**Crystals that contain calcium compared by mean nearest-neighbour distance, density and band gap**

We use VASP 6.6.1 to calculate, with r2SCAN, the mean nearest-neighbour distance, density and band gap of 18 crystals that contain calcium. The table collects the results.

\begin{tabular}{lrrrr}
\hline
crystal & structure & mean nearest-neighbour distance (Å) & density (g/cm³) & band gap (eV) \\
\hline
Ca3Cu2Cl2O4 & I4/mmm & 2.235 & 4.000 & 0.00 \\
CaCu2Sn2 & C2/m & 2.672 & 6.344 & 0.00 \\
SrCa & P4/mmm & 4.117 & 2.129 & 0.00 \\
Ba3Ca & P6\_3/mmc & 4.333 & 3.138 & 0.00 \\
Ca6Ge2SO & Fm-3m & 2.611 & 2.941 & 0.37 \\
Ca3GeO & Imma & 2.511 & 3.303 & 0.40 \\
Ba3CaPd2O6 & C2 & 2.209 & 6.381 & 0.74 \\
CaMgSi & half-Heusler & 2.917 & 2.009 & 0.91 \\
SrCaAsI & Pmm2 & 2.946 & 3.062 & 1.05 \\
KCaBi & P4/nmm & 3.344 & 3.897 & 1.39 \\
CaIn2O4 & spinel & 2.208 & 5.505 & 2.60 \\
CaZrO3 & Pnma & 2.111 & 4.288 & 2.84 \\
Ca2ZrTiO6 & Fm-3m & 2.122 & 4.137 & 2.97 \\
CaHf2PbO6 & P4/mmm & 2.205 & 8.482 & 3.53 \\
BaCaScTaO6 & F-43m & 2.174 & 6.144 & 3.66 \\
Ba3CaTa2O9 & P6\_3/mmc & 2.167 & 6.780 & 4.17 \\
CaMg3O4 & Pm-3m & 2.200 & 3.452 & 4.39 \\
CaSiN2 & I-42d & 1.922 & 3.322 & 4.48 \\
\hline
\end{tabular}

Crystals with a larger mean nearest-neighbour distance mostly have a smaller band gap. The tendency fails for KCaBi against Ca3Cu2Cl2O4: the mean nearest-neighbour distance of KCaBi is larger (3.344 Å versus 2.235 Å), and still its band gap is larger (1.39 eV versus 0.00 eV). Ba3Ca has the largest mean nearest-neighbour distance in the table, 4.333 Å, and CaSiN2 has the smallest mean nearest-neighbour distance, 1.922 Å. The mean nearest-neighbour distance hardly separates Ba3CaPd2O6 (2.209 Å) from Ba3CaTa2O9 (2.167 Å), but the band gap does, with 0.74 eV against 4.17 eV.